The following table holds calculated density, effective electron mass and band gap for 12 crystals that contain aluminium. VASP 6.6.1 was used with r2SCAN for all of them.

```
crystal        structure  density (g/cm³)  electron mass (mₑ)  band gap (eV)
AlIn4Sb5             R3m             5.34                0.02          0.315
Al4SbAs2P          P-42m             3.58                0.22          0.952
AlTlTe2           I4/mcm             6.31                0.38          0.965
YSc2Al3N6           P2/m             4.34                0.34          1.181
Al2Ga5As4P3          R3m             4.35                0.19          1.495
Al5In3P8            P3m1             3.38                0.37          1.555
Al4Cu4Te3SeS4         P1             4.51                0.22          1.589
Al3InAs4           P-43m             4.26                4.72          1.886
Al5GaN6             P3m1             3.78                0.31          4.043
LaLu2AlO6         Pmn2_1             7.68                0.46          4.179
Al2O3             Pna2_1             3.78                0.39          6.009
AlF3           ReO3 type             3.01                0.57          8.667
```

As a rule, a larger effective electron mass goes with a larger band gap in this table. Compare AlTlTe2 with Al4Cu4Te3SeS4. AlTlTe2 has an effective electron mass of 0.38 mₑ, Al4Cu4Te3SeS4 one of 0.22 mₑ. Still, AlTlTe2 has a smaller band gap, with 0.965 eV against 1.589 eV. Al3InAs4 and Al2O3 are another exception. Al3InAs4 has the larger effective electron mass, with 4.72 mₑ against 0.39 mₑ. Yet its band gap of 1.886 eV is smaller than that of Al2O3, which is 6.009 eV. Al3InAs4 has the largest effective electron mass, with 4.72 mₑ. AlIn4Sb5 has the smallest, with 0.02 mₑ. 3 crystals in the table contain arsenic. Their mean effective electron mass is 1.71 mₑ. The mean for the others is 0.34 mₑ.